### Table of longitudinal speed of sound, Drude plasma energy, heat capacity at 300 K and volume per atom: crystals of two elements

Using VASP 6.6.1, the longitudinal speed of sound, Drude plasma energy, heat capacity at 300 K and volume per atom of 15 crystals of two elements were calculated with PBEsol. The results are set out in the table below.

| crystal | longitudinal speed of sound (km/s) | Drude plasma energy (eV) | isobaric heat capacity at 300 K (J/(K·mol of atoms)) | volume per atom (Å³) |
|---|---|---|---|---|
| Pt3Rh (Cu3Au type) | 4.65 | 8.27 | 25.6 | 14.632 |
| InPt3 (Cu3Au type) | 4.26 | 4.94 | 25.3 | 15.917 |
| Ag3Pt (Cu3Au type) | 3.94 | 7.10 | 25.1 | 16.084 |
| LuPd3 (Cu3Au type) | 4.43 | 4.86 | 25.0 | 16.072 |
| InPd3 (I4/mmm) | 4.60 | 5.67 | 25.0 | 15.657 |
| LaCu5 (P6/mmm) | 4.37 | 4.93 | 24.9 | 15.191 |
| ScPd3 (Cu3Au type) | 5.17 | 4.82 | 24.7 | 15.340 |
| CaCu5 (P6/mmm) | 4.95 | 6.60 | 24.4 | 14.552 |
| NbIr3 (Cu3Au type) | 5.83 | 5.52 | 24.3 | 14.629 |
| TaW3 (Cmmm) | 5.01 | 6.70 | 24.2 | 16.115 |
| NbGa3 (I4/mmm) | 5.75 | 2.31 | 24.1 | 15.427 |
| ZnNi (P4/mmm) | 5.47 | 6.39 | 24.0 | 11.497 |
| W3Mo (Fm-3m) | 5.48 | 7.55 | 24.0 | 15.619 |
| CaAl2 (cubic Laves) | 6.93 | 5.88 | 23.9 | 20.928 |
| NbC (rock salt) | 8.75 | 7.59 | 18.8 | 11.001 |

- The highest Drude plasma energy in the table belongs to Pt3Rh, at 8.27 eV, and the lowest to NbGa3, at 2.31 eV.
- There is no obvious connection here between volume per atom and Drude plasma energy.
- Although NbGa3 and W3Mo are almost alike in volume per atom (15.427 Å³ against 15.619 Å³), they are clearly apart in Drude plasma energy, with 2.31 eV and 7.55 eV.